All values in the table are calculated. They cover the minimum direct gap, ionisation energy and electron affinity of 7 sheets that contain sulfur and come from r2SCAN runs in GPAW 26.7.0. The crystal structures had been relaxed beforehand with r2SCAN+D3(BJ).

```
crystal           form  minimum direct gap (eV)  ionisation energy (eV)  electron affinity (eV)
MnS2          2 layers                    0.631                   5.905                     5.3
SnS2          2 layers                    2.153                   7.083                     5.2
HfS2          2 layers                    2.377                   6.693                     5.1
GeSnS4        2 layers                    1.901                   6.100                     4.5
NbSeSBr2      2 layers                    1.365                   5.733                     4.4
MoS2          2 layers                    1.772                   5.669                     4.4
GaS       single layer                    3.324                   6.496                     3.7
```

- The highest ionisation energy belongs to SnS2 (7.083 eV), the lowest ionisation energy to MoS2 (5.669 eV).
- In most cases a crystal with a larger minimum direct gap also has a higher ionisation energy.
- One exception is MoS2, whose minimum direct gap of 1.772 eV is larger than the 0.631 eV of MnS2, whilst its ionisation energy, 5.669 eV, is lower than 5.905 eV.